Let me start with what is in the table: 9 crystals of two elements and their longitudinal speed of sound and Young's modulus, each value from an unnamed-code calculation with PBE.

| crystal | structure | longitudinal speed of sound (km/s) | Young's modulus (GPa) |
|---|---|---|---|
| FeSi | P2_13 | 7.99 | 345.1 |
| TaMo | CsCl type | 4.95 | 211.3 |
| NbMo | Cmmm | 5.80 | 198.7 |
| EuO | rock salt | 4.59 | 156.1 |
| PbSe | rock salt | 3.24 | 68.5 |
| PdSe2 | Pa-3 | 3.88 | 48.4 |
| YSn3 | Cu3Au type | 3.35 | 44.4 |
| Sr2Ca | C2/c | 3.00 | 15.9 |
| AlIn | R-3m | 3.19 | 15.1 |

There's a trend here: go to a higher longitudinal speed of sound and the Young's modulus tends to be higher too. Not every pair fits. With 5.80 km/s, NbMo has a higher longitudinal speed of sound than TaMo (4.95 km/s), and still its Young's modulus of 198.7 GPa is lower than that of TaMo, 211.3 GPa. Nothing in the table has a Young's modulus above that of FeSi, 345.1 GPa, or below that of AlIn, 15.1 GPa.